The table below lists the defect formation energy, outward shift of the neighbours and maximum shift of a host atom of 13 oxygen vacancies in crystals that contain oxygen, calculated with r2SCAN in the unnamed plane-wave code.

```
crystal,crystal structure,defect,defect formation energy (eV),mean outward shift of neighbours (Å),max. shift of a host atom (Å)
HfO2,Pca2_1,"O vacancy (3-fold site), cell of 23 atoms",6.862,-0.004,0.070
Ba2LaTaO6,R-3,"O vacancy, cell of 39 atoms",6.788,0.031,0.281
KTaO3,cubic perovskite,"O vacancy, cell of 39 atoms",6.565,0.066,0.066
Lu2Si2O7,P4_12_12,"O vacancy (site 2 of 4), cell of 43 atoms",6.557,-0.210,0.224
Zr3NbO8,Pmm2,"O vacancy (site 2 of 6), cell of 23 atoms",6.167,-0.072,0.101
Ba2ScTaO6,P4/mmm,"O vacancy (next to 2 Sc), cell of 29 atoms",5.896,0.086,0.162
BaAl2B2O7,R32,"O vacancy (2-fold site), cell of 47 atoms",5.885,-0.320,0.320
HfNbW2O8,P2/m,"O vacancy (next to 2 Nb and 1 W), cell of 23 atoms",5.570,-0.361,0.533
In2O3,Pbcn,"O vacancy (site 1 of 2), cell of 39 atoms",4.246,-0.027,0.180
Ba2IrO4,I4/mmm,"O vacancy (next to 2 Ir), cell of 34 atoms",3.466,-0.159,0.207
Ba3HfPb2O9,P4/mmm,"O vacancy (site 2 of 4), cell of 29 atoms",3.357,-0.049,0.213
Al2O3,R-3c,"O vacancy, cell of 39 atoms",1.940,-0.040,0.100
Zr4O,R-3,"O vacancy (site 1 of 2), cell of 29 atoms",-0.120,0.014,0.042
```

We see no clear connection between the defect formation energy and the outward shift of the neighbours among these crystals. For the 3 entries that contain tantalum, the defect formation energy averages 6.416 eV. The remaining entries average 4.393 eV.

Keep in mind that these are neutral defects, and that their energies assume atoms are exchanged with the pure elements.